Band gaps of crystals that contain oxygen

For 10 crystals that contain oxygen, band gaps were calculated with LDA in FLEUR and are tabulated below. The underlying crystal structures were obtained by relaxation with rVV10. Mean atomic masses derive from the chemical formulas, not from the calculations.

| crystal | mean atomic mass (u) | band gap (eV) |
|---|---|---|
| ZnCuO2 (P4mm) | 40.23 | 0.00 |
| CaSnO2 (P4mm) | 47.70 | 1.38 |
| MgCd3Ge2O6 (P4mm) | 50.23 | 0.00 |
| Ta2O5 (C2/m) | 63.13 | 2.13 |
| SnO (P4/nmm) | 67.35 | 0.40 |
| AuO2 (rutile) | 76.32 | 0.00 |
| CdHgO2 (Pmmn) | 86.25 | 0.00 |
| SnPbO2 (P4mm) | 89.48 | 0.80 |
| HgO (Pnma) | 108.29 | 0.99 |
| HgPb3O4 (P4/mmm) | 110.77 | 0.00 |

Mean atomic mass and band gap show no clear relation in this table.